This table covers 10 crystals of space group P-43m that contain antimony. Their lattice parameter a and band gap come from LDA calculations run in CP2K 2026.2.

```
crystal	a (Å)	band gap (eV)
Al4Sb3P	5.93	0.848
AlIn3Sb4	6.37	0.195
In4SbP3	6.00	0.000
Mg3Cu3Sb4	6.18	0.000
In4Bi3Sb	6.59	0.000
Al4SbP3	5.59	0.501
Ga3InSb4	6.16	0.000
Ga4SbP3	5.57	0.339
In3BSb4	6.15	0.000
B4SbP3	4.67	0.946
```

In most pairs, the crystal with the larger lattice parameter a has the smaller band gap. AlIn3Sb4 and In4SbP3 run against this tendency: AlIn3Sb4 has the larger lattice parameter a (6.37 Å against 6.00 Å), yet its band gap is larger, 0.195 eV against 0.000 eV. Al4Sb3P is a further exception. Its lattice parameter a is larger than that of Ga4SbP3 (5.93 Å against 5.57 Å), yet its band gap is larger than that of Ga4SbP3 (0.848 eV against 0.339 eV).